Below are the maximum atomic spin moment and gap between filled and empty levels of 15 point defects in crystals that contain nitrogen. Each value comes from an r2SCAN+D3(BJ)-ATM calculation carried out in the unnamed code.

```
crystal,crystal structure,defect,max. spin moment of an atom (μB),gap between filled and empty levels (eV)
AlN,zinc blende,"C-doped, cell of 54 atoms",0.4,0.00
Ge3N4,P31c,"middle pair of B dopants, cell of 28 atoms",0.3,0.00
CuBC4N4,P-43m,"Se-doped, cell of 40 atoms",0.4,0.00
CuPN2,I-42d,"Sn-doped, cell of 40 atoms",0.1,0.00
InN,wurtzite,"In vacancy, cell of 35 atoms",0.6,0.00
ScGa2N3,P6_3mc,25% Cd,0.7,0.00
ScAl3N4,Pm-3m,"N vacancy (next to 4 Al and 2 Sc), cell of 31 atoms",0.1,0.00
Hf3N4,I-43d,"N interstitial, cell of 29 atoms",0.3,0.16
SiGe4SnN8,I-4,"N vacancy (next to 2 Ge and 1 Si), cell of 27 atoms",0.1,0.30
CsCSN,Pnma,12.5% Sb,0.1,0.61
Mg2PN3,Cmc2_1,"Se-doped, cell of 36 atoms",0.1,0.63
SiN2,Pa-3,"W-doped, cell of 48 atoms",1.1,0.73
GaN,wurtzite,"V-doped, cell of 48 atoms",1.6,0.78
HC2N3,Cmc2_1,"H vacancy, cell of 47 atoms",0.5,1.19
Si2N2O,Cmc2_1,"H-doped, cell of 60 atoms",0.1,1.44
```

For these crystals, there is no evident connection between the maximum atomic spin moment and the gap between filled and empty levels. Averaged over the 3 crystals that contain silicon, the gap between filled and empty levels comes to 0.82 eV. For the remaining crystals the mean is 0.28 eV.